The following table gives the volume per atom and elastic constant C33 of 14 crystals that contain tin, as calculated in SevenNet with SevenNet-0.

| crystal | volume per atom (Å³) | C33 (GPa) |
|---|---|---|
| NiSnBi2O6 (R3) | 13.626 | 105 |
| Sc2SnPbO6 (R3) | 13.486 | 183 |
| Mg2Ni2Sn (P4/mbm) | 16.567 | 90 |
| SiGeSnPb (P-4m2) | 30.652 | 68 |
| SnPb3Te4 (P4/mmm) | 34.811 | 100 |
| Si2Sn2Pb (R3m) | 30.719 | 61 |
| NaAg4Sn2 (R-3m) | 22.031 | 28 |
| Si3Sn (R3m) | 23.451 | 96 |
| ZrHfSn2O6 (R3m) | 14.950 | 121 |
| NiCuSn (P3m1) | 17.041 | 198 |
| LaLuSn6 (P4/mmm) | 26.768 | 65 |
| Si4GeSnC4 (R3m) | 13.389 | 255 |
| MgPd2Sn2 (P4/nmm) | 21.324 | 125 |
| Ba2TaSnO6 (P4/mmm) | 14.909 | 152 |

Of the crystals in the table, Si4GeSnC4 has the highest elastic constant C33, at 255 GPa, and NaAg4Sn2 has the lowest, at 28 GPa. The volume per atom and the elastic constant C33 mostly move in opposite directions. A crystal with a larger volume per atom usually has a lower elastic constant C33. Comparing SnPb3Te4 with NaAg4Sn2 shows an exception. The volume per atom of SnPb3Te4 is larger (34.811 Å³ against 22.031 Å³), while its elastic constant C33 is higher (100 GPa against 28 GPa). Another exception is NiCuSn compared with NiSnBi2O6. The volume per atom of NiCuSn is larger, at 17.041 Å³ versus 13.626 Å³, but its elastic constant C33 (198 GPa) is higher than that of NiSnBi2O6 (105 GPa). Two crystals with nearly equal volume per atom are NiSnBi2O6 (13.626 Å³) and Si4GeSnC4 (13.389 Å³). Their elastic constant C33 still differs clearly: 105 GPa for NiSnBi2O6, 255 GPa for Si4GeSnC4.